# Calculated mean nearest-neighbour distance and Fermi velocity across crystals that contain lead

Calculations with r2SCAN in VASP 6.6.1 supply the mean nearest-neighbour distance and Fermi velocity of the 7 crystals that contain lead gathered in the following table.

```
crystal,mean nearest-neighbour distance (Å),mean Fermi velocity (×10⁵ m/s)
Ga2Pb (CdI2 type),2.826,12.827
Li2CdPb (Heusler),2.950,10.700
GeSnPbC (R3m),2.361,8.388
GeSnPb2 (R3m),2.797,7.054
PbTe (CsCl type),3.454,5.665
RuPbAsP (P3m1),2.419,5.095
RhPb (CsCl type),2.900,3.653
```

Within this set, knowing the mean nearest-neighbour distance gives no clear indication of the Fermi velocity. Between GeSnPbC and PbTe lies the full spread in mean nearest-neighbour distance, from 2.361 Å to 3.454 Å.